Using GPAW at the r2SCAN level, the density of states near the Fermi level and defect formation energy were worked out for 11 point defects in crystals that contain silicon, as the table shows.

```
crystal,crystal structure,defect,DOS within 0.4 eV of the Fermi level (states/eV per atom),defect formation energy (eV)
SiGe,P3m1,"Si-on-Ge antisite (next to 4 Ge), cell of 54 atoms",0.013,-0.02
Si2GeC,R3m,"C-on-Si antisite (next to 1 C), cell of 28 atoms",0.037,0.02
Si3C,P3m1,"Si vacancy (site 1 of 9), cell of 35 atoms",0.140,0.09
Si4GeC,P3m1,"Si vacancy (site 2 of 4), cell of 23 atoms",0.158,3.44
Si3Ge3SnC,Pmm2,"Ge vacancy (next to 2 Si and 2 Sn), cell of 31 atoms",0.164,0.52
WSiC2,P3m1,"C vacancy (next to 4 W), cell of 31 atoms",0.271,0.15
TaSi2,P6_222,"Si vacancy (site 1 of 2), cell of 26 atoms",0.281,2.10
SrAlSi,P-6m2,"Sr vacancy, cell of 23 atoms",0.330,2.71
HfTiSi4,F222,"Ti-on-Hf antisite, cell of 36 atoms",0.334,-0.23
HfTaSi2,P4/mmm,"Hf-on-Ta antisite, cell of 32 atoms",0.446,-1.17
Ti2TaNbSi4,Pmmm,"Nb-on-Si antisite (site 2 of 2), cell of 32 atoms",0.530,1.03
```

Knowing the density of states near the Fermi level of a crystal here said little about its defect formation energy. No crystal in the table exceeded the density of states near the Fermi level of the Nb-on-Si antisite in Ti2TaNbSi4, which came to 0.530 states/eV per atom, and none fell below the 0.013 states/eV per atom of the Si-on-Ge antisite in SiGe. Averaged over the 4 crystals that contain germanium, the density of states near the Fermi level came to 0.093 states/eV per atom. For the others it was 0.333 states/eV per atom. Here the defects were neutral. Atoms added or removed were exchanged with the pure elements, and the energies reflect that.